For this exercise, 6 crystals that contain oxygen were calculated with PBEsol+SOC in GPAW 26.7.0, and the table gives their densities of states near the Fermi level. Before these calculations, the structures were relaxed with a different method, r2SCAN. Unlike the other columns, the mean atomic mass comes straight from the formula and not from the calculations.

| crystal | DOS within 0.2 eV of the Fermi level (states/eV per atom) | mean atomic mass (u) |
|---|---|---|
| GaAuO2 (P6_3/mmc) | 0.10 | 74.7 |
| SrCuO2 (P4/mmm) | 0.18 | 45.8 |
| CdO (rock salt) | 0.25 | 64.2 |
| LaFeAsO (P4/nmm) | 0.56 | 71.4 |
| RuO2 (rutile) | 0.60 | 44.4 |
| Ag2O (CdI2 type) | 0.62 | 77.2 |

Comparing the mean atomic mass and the density of states near the Fermi level column, we find no clear trend between them. The density of states near the Fermi level ranges from 0.10 states/eV per atom for GaAuO2 up to 0.62 states/eV per atom for Ag2O.